Densities of states at the Fermi level computed for crystals of three elements

For 10 crystals of three elements, densities of states at the Fermi level were computed at the LDA (VWN) level with FLEUR MaX-R8.1, as listed below. Before the calculations, each structure was relaxed using PBE+D3(BJ). Mean atomic mass comes from the formula, not from the calculations.

| crystal | structure | DOS at the Fermi level (states/eV per atom) | mean atomic mass (u) |
|---|---|---|---|
| CuBiO2 | P4mm | 0.19 | 76 |
| Ti2Te3Se | P3m1 | 0.43 | 93 |
| AuBiO2 | P4mm | 0.29 | 109 |
| PdPbBi | I4mm | 0.42 | 174 |
| PtTeSe | P3m1 | 0.36 | 134 |
| TaPtS4 | P2/m | 0.63 | 84 |
| CuSnO2 | P4mm | 0.49 | 54 |
| PtSnSe4 | C2/m | 0.13 | 105 |
| VPtS4 | P2/m | 0.42 | 62 |
| PtSnTe4 | C2/m | 0.43 | 137 |

The density of states at the Fermi level is highest for TaPtS4 at 0.63 states/eV per atom and lowest for PtSnSe4 at 0.13 states/eV per atom. Sorting by density of states at the Fermi level gives no recognizable pattern in mean atomic mass.